### Change in volume per atom and distance to the site's neighbours for point defects in crystals that contain oxygen

Calculations with MACE-MPA-0 in MACE gave the change in volume per atom and distance to the site's neighbours shown here. The table contains 7 point defects in crystals that contain oxygen.

```json
[
  {"crystal": "Al2O3", "crystal structure": "R-3c", "defect": "Sb-doped, cell of 40 atoms", "change in volume (%)": 4.4, "mean distance to neighbours (Å)": 2.2256},
  {"crystal": "Zr3O", "crystal structure": "R-3c", "defect": "Se-doped, cell of 32 atoms", "change in volume (%)": 2.5, "mean distance to neighbours (Å)": 2.5522},
  {"crystal": "ZnSiO3", "crystal structure": "R3m", "defect": "In-doped, cell of 35 atoms", "change in volume (%)": 2.1, "mean distance to neighbours (Å)": 2.1874},
  {"crystal": "CdSnO3", "crystal structure": "R32", "defect": "16.7% N", "change in volume (%)": 1.2, "mean distance to neighbours (Å)": 2.1814},
  {"crystal": "InGaZnO4", "crystal structure": "R3m", "defect": "Fe-doped, cell of 28 atoms", "change in volume (%)": 0.5, "mean distance to neighbours (Å)": 2.0524},
  {"crystal": "TiIrO4", "crystal structure": "Cmmm", "defect": "N-doped, cell of 24 atoms", "change in volume (%)": 0.4, "mean distance to neighbours (Å)": 1.9330},
  {"crystal": "GeSnO4", "crystal structure": "Cmmm", "defect": "Si-doped, cell of 24 atoms", "change in volume (%)": -2.2, "mean distance to neighbours (Å)": 1.8460}
]
```

The largest distance to the site's neighbours in the table belongs to Se-doped Zr3O, at 2.5522 Å. The smallest belongs to Si-doped GeSnO4, at 1.8460 Å. The change in volume per atom mostly rises with the distance to the site's neighbours. Crystals with a larger distance to the site's neighbours usually show a larger change in volume per atom. Se-doped Zr3O and Sb-doped Al2O3 go against this tendency. Se-doped Zr3O has the larger distance to the site's neighbours of the two (2.5522 Å against 2.2256 Å). Yet its change in volume per atom is smaller (2.5 % against 4.4 %).